## Crystals that contain rhodium and their elastic constant C44, elastic constant C33, elastic constant C11 and shear modulus

I calculated the elastic constant C44, elastic constant C33, elastic constant C11 and shear modulus of 12 crystals that contain rhodium with PET-OMat-S, running UPET 0.3.1, and set out the values in the table below.

```json
[
  {"crystal": "AuRhPb4 (I422)", "C44 (GPa)": 12.39, "C33 (GPa)": 91, "C11 (GPa)": 82, "shear modulus (GPa)": 16},
  {"crystal": "CuRhSbAs (P3m1)", "C44 (GPa)": 12.87, "C33 (GPa)": 172, "C11 (GPa)": 130, "shear modulus (GPa)": 18},
  {"crystal": "Ag3Rh (P-6m2)", "C44 (GPa)": 27.19, "C33 (GPa)": 189, "C11 (GPa)": 190, "shear modulus (GPa)": 39},
  {"crystal": "CaRh2O6 (P-31m)", "C44 (GPa)": 41.36, "C33 (GPa)": 84, "C11 (GPa)": 201, "shear modulus (GPa)": 42},
  {"crystal": "Cu6RhIr (P-6m2)", "C44 (GPa)": 43.58, "C33 (GPa)": 275, "C11 (GPa)": 240, "shear modulus (GPa)": 48},
  {"crystal": "Al6CoRh (P-6m2)", "C44 (GPa)": 46.88, "C33 (GPa)": 254, "C11 (GPa)": 210, "shear modulus (GPa)": 50},
  {"crystal": "Al3CoPtRh (P4mm)", "C44 (GPa)": 100.46, "C33 (GPa)": 226, "C11 (GPa)": 203, "shear modulus (GPa)": 57},
  {"crystal": "NiCuRh (P3m1)", "C44 (GPa)": 70.70, "C33 (GPa)": 319, "C11 (GPa)": 323, "shear modulus (GPa)": 83},
  {"crystal": "FePdRh2 (P4mm)", "C44 (GPa)": 105.35, "C33 (GPa)": 244, "C11 (GPa)": 315, "shear modulus (GPa)": 86},
  {"crystal": "CoRh (NiAs type)", "C44 (GPa)": 82.80, "C33 (GPa)": 309, "C11 (GPa)": 286, "shear modulus (GPa)": 102},
  {"crystal": "AlRhRuMo (P4mm)", "C44 (GPa)": 143.61, "C33 (GPa)": 296, "C11 (GPa)": 377, "shear modulus (GPa)": 111},
  {"crystal": "RhW (P4/mmm)", "C44 (GPa)": 181.81, "C33 (GPa)": 466, "C11 (GPa)": 575, "shear modulus (GPa)": 145}
]
```

No crystal in the table exceeds RhW in shear modulus (145 GPa), and none falls below AuRhPb4 (16 GPa). A higher elastic constant C44 goes, in most cases, with a higher shear modulus. A counterexample: Al3CoPtRh (elastic constant C44 100.46 GPa, shear modulus 57 GPa) and NiCuRh (elastic constant C44 70.70 GPa, shear modulus 83 GPa). The elastic constant C44 of Al3CoPtRh is higher, yet its shear modulus is lower. These results do not tell us which of the crystals can be made in practice. Several of them exist only as calculated structures.